# Calculated formation energy, density and elastic constant C12 of crystals of space group I4/mmm

Calculated values of formation energy, density and elastic constant C12 are tabulated for 10 crystals of space group I4/mmm. The method is PET-OMat-S and the program UPET 0.3.1.

| crystal | formation energy (eV/atom) | density (g/cm³) | C12 (GPa) |
|---|---|---|---|
| ThFe2 | 0.3300 | 9.858 | 107.4 |
| TiMo2 | −0.1459 | 8.377 | 132.7 |
| Nb2MoN3 | −0.6557 | 8.241 | 329.9 |
| Nb2V | 0.0566 | 7.826 | 144.8 |
| ZrCu2Si2 | −0.4928 | 6.299 | 102.0 |
| VCu8 | 0.0966 | 8.487 | 73.0 |
| Ni5B | 0.0589 | 8.115 | 239.5 |
| Al2Ni | −0.3883 | 4.674 | 132.7 |
| NbSi2 | −0.4244 | 5.546 | 153.6 |
| Zr7HfN8 | −1.8155 | 7.987 | 114.8 |

Across this table, the formation energy gives no clear guide to the elastic constant C12.